Substitution energy and maximum gap near the Fermi level across arsenic-doped crystals

This page lists the substitution energy and maximum gap near the Fermi level of 9 arsenic-doped crystals. I calculated all values with PBEsol in GPAW 26.7.0.

| crystal | crystal structure | defect | substitution energy (eV) | max. gap near the Fermi level (eV) |
|---|---|---|---|---|
| Si5Ge2SnC4 | R3 | As-doped, cell of 24 atoms | −0.294 | 0.25 |
| BN | zinc blende | As-doped, cell of 54 atoms | 9.842 | 3.01 |
| Zn2TeSe | R3m | As-doped, cell of 28 atoms | 1.616 | 0.70 |
| ZrSiC2 | R3m | As-doped, +3.6% biaxial strain in the (0001) plane, cell of 28 atoms | 1.385 | 0.67 |
| BeSe | wurtzite | As-doped, −3% biaxial strain in the (0001) plane, cell of 36 atoms | 2.369 | 2.30 |
| Zn2SeS | R3m | As-doped, cell of 28 atoms | 2.434 | 1.21 |
| ZnSe2 | Pa-3 | As-doped, cell of 24 atoms | 0.787 | 0.54 |
| Al2SeS | – | As-doped, sheet, cell of 36 atoms | 2.155 | 1.10 |
| Si2Ge | Cm | As-doped, cell of 24 atoms | 0.404 | 0.24 |

I see a general tendency for a higher substitution energy to go with a larger maximum gap near the Fermi level. One exception is As-doped Zn2SeS: its substitution energy is higher than that of As-doped BeSe (2.434 eV against 2.369 eV), yet its maximum gap near the Fermi level is smaller (1.21 eV against 2.30 eV).

The defect energies assume neutral defects and atoms taken from or given to the pure elements.